This table gives calculated lattice parameter a and minimum optical phonon frequency for 7 crystals of space group I-4m2 that contain tellurium. The method is LDA, and the calculations were done in CP2K. The mean atomic mass comes from the formula alone, not from the calculations.

| crystal | mean atomic mass (u) | a (Å) | min. optical phonon at Γ (cm⁻¹) |
|---|---|---|---|
| Sc2TeSe2 | 75.09 | 4.038 | 30 |
| Hg5TeSe4 | 144.64 | 4.382 | 16 |
| Sc2GeTe4 | 96.13 | 5.785 | -29 |
| Ga2GeTe4 | 103.21 | 5.731 | -43 |
| SnBiSbTe4 | 137.12 | 6.150 | -76 |
| GeBi2Te4 | 143.00 | 6.118 | -85 |
| GeBiSbTe4 | 130.54 | 6.066 | -104 |

- Sc2TeSe2 has the highest minimum optical phonon frequency in the table, 30 cm⁻¹. The lowest minimum optical phonon frequency belongs to GeBiSbTe4, at -104 cm⁻¹.
- Where the minimum optical phonon frequency is higher, the lattice parameter a is mostly smaller.
- Not every crystal fits. SnBiSbTe4 has the higher minimum optical phonon frequency (-76 cm⁻¹, against -104 cm⁻¹ for GeBiSbTe4) but the larger lattice parameter a (6.150 Å, against 6.066 Å).
- Of the crystals listed, 3 contain bismuth. Their mean minimum optical phonon frequency is -88 cm⁻¹, while the remaining crystals average -6 cm⁻¹.

The table lists phonon frequencies. Any negative entry marks an imaginary frequency, and so a structure that is not stable in this form.